# Crystals of space group P-4m2 that contain antimony: band gaps

Using PySCF 2.15.1 with HSE06, the band gaps were calculated for 8 crystals of space group P-4m2 that contain antimony, and the results are collected in the table below. A separate method, PBE, was used to relax the crystal structures before these calculations were made. The mean atomic mass is included for comparison. It is found from the formula rather than from the calculations.

```
crystal,band gap (eV),mean atomic mass (u)
B2SbP,1.3,43.59
In2SbAs,0.0,106.58
Al2SbP,1.2,51.67
In2SbP,0.0,95.59
GaInSb2,0.0,107.02
ZnSnSb2,0.0,106.90
B2SbAs,1.5,54.58
AlGaIn2Sb4,0.4,101.67
```

The mean band gap is 0.1 eV for the 4 crystals that contain indium and 1.0 eV for the others. In most cases, a crystal with a larger band gap has a lower mean atomic mass. An exception is B2SbAs: its band gap is larger than that of B2SbP (1.5 eV against 1.3 eV), yet its mean atomic mass is higher (54.58 u against 43.59 u).